## Computed values: formation energy, density and volume per atom of crystals of three elements

Here we look at 8 crystals of three elements. For each one, the table gives the formation energy, density and volume per atom as calculated with SevenNet-0 using SevenNet 0.13.0.

| crystal | structure | formation energy (eV/atom) | density (g/cm³) | volume per atom (Å³) |
|---|---|---|---|---|
| Y4P3F3 | P2/m | -2.38 | 3.8 | 22.247 |
| Si3PbO8 | C2 | -2.24 | 3.6 | 16.176 |
| YFe2Si2 | I4/mmm | -0.73 | 5.7 | 15.003 |
| Zr4Co7Ge6 | Im-3m | -0.62 | 8.2 | 14.488 |
| SrHfO3 | Imma | -3.43 | 7.5 | 13.921 |
| ZrRuO4 | I4_1md | -2.10 | 5.9 | 12.120 |
| Hf3SiO8 | Cmmm | -3.25 | 8.3 | 11.495 |
| ZrHf2O6 | P-3m1 | -3.44 | 9.1 | 11.050 |

As a general pattern, the density tends to be lower where the volume per atom is larger. Some crystals may not follow it. Looking closely, Zr4Co7Ge6 and ZrRuO4 do not fit the pattern. The volume per atom is 14.488 Å³ for Zr4Co7Ge6 and 12.120 Å³ for ZrRuO4, while the density is 8.2 g/cm³ for Zr4Co7Ge6 and 5.9 g/cm³ for ZrRuO4, so the density of Zr4Co7Ge6 is higher.

Since density is mean atomic mass divided by volume per atom, a larger volume can be outweighed by heavier atoms. That is what happens for Zr4Co7Ge6: its mean atomic mass is 71.4 u, against 42.7 u for ZrRuO4, so it ends up denser despite its larger volume per atom. Looking down the column, Y4P3F3 has the largest volume per atom in the table (22.247 Å³), while ZrHf2O6 has the smallest (11.050 Å³). If we average separately, the 5 crystals that contain oxygen reach a mean volume per atom of 12.952 Å³, and the rest reach 17.246 Å³.